Calculated band gaps of crystals of space group C2

We ran revPBE+D3(BJ) calculations in Quantum ESPRESSO 7.5 for 8 crystals of space group C2. The table shows the resulting band gaps. Before the calculations, the structures were relaxed with PBEsol. Mean atomic masses come from the formulas, not from the calculations. revPBE+D3(BJ) usually gives band gaps smaller than those measured.

| crystal | band gap (eV) | mean atomic mass (u) |
|---|---|---|
| MgZn5O6 | 1.233 | 37 |
| Mg3Zn2HgO6 | 1.099 | 42 |
| MgZn4CdO6 | 0.912 | 41 |
| MgZn2Cd3O6 | 0.467 | 49 |
| MgZnCd4O6 | 0.337 | 53 |
| MgCd5O6 | 0.269 | 57 |
| Cu2BrN | 0.000 | 55 |
| Cu2IN | 0.000 | 67 |

- The band gap and the mean atomic mass mostly run against each other: a larger band gap usually means a lower mean atomic mass.
- Compare Mg3Zn2HgO6 and MgZn4CdO6. Mg3Zn2HgO6 has a larger band gap (1.099 eV, against 0.912 eV for MgZn4CdO6), but a higher mean atomic mass (42 u, against 41 u).
- For the 5 crystals that contain zinc, the band gap averages 0.810 eV. The remaining crystals average 0.090 eV.